## Band gaps of crystals that contain lanthanum

The band gaps of 8 crystals that contain lanthanum were calculated with PW91 in FLEUR MaX-R8.1, and the results are collected in the following table. We start from structures that had already been relaxed with r2SCAN. Only the mean atomic mass does not stem from the calculations, since the formula already determines it.

| crystal | structure | mean atomic mass (u) | band gap (eV) |
|---|---|---|---|
| LaTiAlPbO6 | F-43m | 52 | 2.6 |
| LaLuRu6Si4 | P6/mmm | 86 | 0.0 |
| LaZn2 | Imma | 90 | 0.0 |
| NaLaZr2O6 | Fm-3m | 44 | 2.5 |
| LaRh2As2 | P4/nmm | 99 | 0.0 |
| BaLaTiAlO6 | F-43m | 45 | 2.8 |
| LaIn2 | Imma | 123 | 0.0 |
| La2O3 | P-3m1 | 65 | 3.8 |

There is a general tendency for the band gap to be smaller in crystals whose mean atomic mass is higher, even if not every pair follows it. A case that runs against it is La2O3, whose mean atomic mass of 65 u exceeds the 44 u of NaLaZr2O6, while its band gap of 3.8 eV is larger than the value for NaLaZr2O6, 2.5 eV.